**Change in volume per atom and distance to the site's neighbours of vanadium-doped crystals**

The table lists the change in volume per atom and distance to the site's neighbours of 6 vanadium-doped crystals, calculated with MACE-MPA-0 in MACE.

| crystal | crystal structure | defect | change in volume (%) | mean distance to neighbours (Å) |
|---|---|---|---|---|
| MgHg2Te2S | P3m1 | V-doped, cell of 24 atoms | −0.13 | 2.2248 |
| Co3W | P6_3/mmc | V-doped, cell of 24 atoms | −0.69 | 2.5309 |
| TaNbC2 | P-6m2 | V-doped, cell of 36 atoms | −0.67 | 2.0990 |
| HfTi3O8 | C222 | V-doped, cell of 36 atoms | −0.05 | 1.9681 |
| MoN2 | P6_3/mmc | V-doped, cell of 24 atoms | −1.39 | 2.1030 |
| GeO2 | C2/m | V-doped, cell of 36 atoms | 0.76 | 1.9048 |

Range of the distance to the site's neighbours: from 1.9048 Å for V-doped GeO2 to 2.5309 Å for V-doped Co3W. In most cases, the crystal with the larger change in volume per atom has the smaller distance to the site's neighbours. Counterexample: V-doped MgHg2Te2S and V-doped TaNbC2. Change in volume per atom: −0.13 % and −0.67 %. Distance to the site's neighbours: 2.2248 Å and 2.0990 Å. So V-doped MgHg2Te2S has the larger change in volume per atom and yet the larger distance to the site's neighbours.